Longitudinal speed of sound and mean nearest-neighbour distance of crystals of three elements

For 7 crystals of three elements, longitudinal speed of sound and mean nearest-neighbour distance were calculated with GFN1-xTB, using tblite. The results are tabulated below. Unlike the other columns, mean atomic mass is fixed by the formula.

```
crystal,structure,mean atomic mass (u),longitudinal speed of sound (km/s),mean nearest-neighbour distance (Å)
Cu2HgI4,I-42m,119,2.4,2.71
In2AsP,Pm,84,4.1,2.59
Ga3AsP2,Imm2,58,5.2,2.45
Al6AsP5,Cm,33,6.8,2.40
Al3As2P,Cm,44,5.7,2.39
ScGa3N4,Pm-3m,39,5.7,2.14
Ti3CN2,C2/c,31,8.7,2.09
```

Longitudinal speed of sound ranges from 2.4 km/s for Cu2HgI4 to 8.7 km/s for Ti3CN2. Crystals with a higher mean atomic mass mostly have a lower longitudinal speed of sound.